Volume per atom, formation energy and density of states near the Fermi level of crystals that contain niobium

The table below lists the volume per atom, formation energy and density of states near the Fermi level of 13 crystals that contain niobium, all calculated with LDA in VASP.

| crystal | volume per atom (Å³) | formation energy (eV/atom) | DOS within 0.2 eV of the Fermi level (states/eV per atom) |
|---|---|---|---|
| Nb3V3Sn2 (R32) | 16.163 | -0.134 | 1.37 |
| TaNbP2 (P4/mmm) | 15.593 | -0.606 | 0.68 |
| NbRuO4 (Cmmm) | 10.811 | -2.228 | 0.67 |
| NbAl6Mo (P-6m2) | 15.010 | -0.186 | 0.61 |
| TiNbN2 (P-6m2) | 9.710 | -1.838 | 0.45 |
| Nb3CN2 (R32) | 10.674 | -1.159 | 0.42 |
| Nb2CrCN2 (P-3m1) | 9.956 | -0.823 | 0.40 |
| TaNb3C4 (Pm-3m) | 10.853 | -0.646 | 0.34 |
| TiNbAl6 (C2/m) | 15.290 | -0.432 | 0.33 |
| Ta2Nb2Bi3As (C2) | 20.723 | 0.153 | 0.28 |
| CaNbSO2 (P4/mmm) | 15.175 | -2.547 | 0.27 |
| TaNbAl6 (C2/m) | 15.323 | -0.389 | 0.13 |
| NbAl3 (I4/mmm) | 15.358 | -0.449 | 0.13 |

Despite nearly matching density of states near the Fermi level (0.68 states/eV per atom for TaNbP2, 0.67 states/eV per atom for NbRuO4), the two differ clearly in volume per atom, with 15.593 Å³ and 10.811 Å³. In this table, density of states near the Fermi level and volume per atom show no clear relation to each other. As is usual for LDA, volumes run slightly small and densities therefore slightly high.